### Overview of band gap and maximum atomic spin moment in crystals that contain fluorine

Here you will find 20 crystals that contain fluorine together with their band gap and maximum atomic spin moment. Every value comes from an LAK calculation run in VASP. The structures used here were relaxed beforehand with PBEsol.

```
crystal,structure,band gap (eV),max. spin moment of an atom (μB)
MnInF3,R3m,2.4,4.63
MgMnF4,Cmmm,3.1,4.62
MnNi3F8,P2/m,2.0,4.57
K2MnCuF6,Fm-3m,0.0,4.29
K2LiMnF6,Fm-3m,0.0,3.76
CrGaF5,Immm,0.5,3.75
FeF2,P4_2/mnm,0.0,3.74
CrInF5,Immm,0.7,3.74
Fe2NF,R-3m,0.0,3.23
CrF3,R-3c,2.7,2.85
CrNiF4,Cmmm,0.0,2.29
Rb2KVF6,Fm-3m,0.0,1.87
KNaNiF4,I4mm,2.9,1.79
BaNiF4,Cmc2_1,3.1,1.78
MgNiF4,Cmmm,3.6,1.78
NiF2,rutile,3.4,1.76
K2NiF4,I4/mmm,3.8,1.73
Cs2CuF4,I4/mmm,0.2,0.80
K2CuF4,I4/mmm,0.5,0.78
CuF2,P4_2/mnm,0.0,0.77
```

For these crystals, maximum atomic spin moment and band gap vary largely independently of each other. Grouping the rows helps here: the crystals that contain manganese, 5 in all, have a mean maximum atomic spin moment of 4.37 μB, and the others have a mean of 2.18 μB.